Maximum gap near the Fermi level and outward shift of the neighbours of point defects in crystals that contain phosphorus

These 12 point defects in crystals that contain phosphorus are listed with their maximum gap near the Fermi level and outward shift of the neighbours, which we calculated with PBE in VASP 6.6.1.

| crystal | crystal structure | defect | max. gap near the Fermi level (eV) | mean outward shift of neighbours (Å) |
|---|---|---|---|---|
| TaNbP2O10 | P4mm | Ta-on-P antisite, cell of 28 atoms | 3.207 | 0.29 |
| B5AsP2N2 | Cm | P-on-B antisite (site 3 of 5), cell of 40 atoms | 0.436 | 0.24 |
| Al2Ga2AsP3 | Pmm2 | Al-on-P antisite (site 1 of 2), cell of 32 atoms | 0.316 | 0.11 |
| BaCd2P2 | P-3m1 | Ba vacancy, cell of 29 atoms | 0.784 | 0.07 |
| Al3Ga2As2P3 | Cm | P-on-Ga antisite (next to 3 As and 1 P), cell of 30 atoms | 0.786 | 0.05 |
| Al5GaAs5P | Pm | Ga-on-Al antisite (site 1 of 5), cell of 24 atoms | 1.370 | 0.01 |
| GaAlP2 | Cm | Al-on-Ga antisite (site 2 of 2), cell of 32 atoms | 1.523 | −0.01 |
| Al6GaAs6P | Imm2 | Al vacancy (site 3 of 6), cell of 27 atoms | 0.892 | −0.10 |
| GaP | zinc blende | P vacancy, cell of 31 atoms | 0.951 | −0.16 |
| Ga5InP6 | Cm | P vacancy (site 5 of 6), cell of 23 atoms | 0.376 | −0.17 |
| AlGa4As4P | R3m | As vacancy (site 3 of 4), cell of 29 atoms | 0.235 | −0.25 |
| KSbP2S7 | C2 | P vacancy, cell of 32 atoms | 1.099 | −0.46 |

Looking at outward shift of the neighbours, the range runs from −0.46 Å for the P vacancy in KSbP2S7 up to 0.29 Å for the Ta-on-P antisite in TaNbP2O10. Sorting by maximum gap near the Fermi level does not put the outward shift of the neighbours in any recognisable order.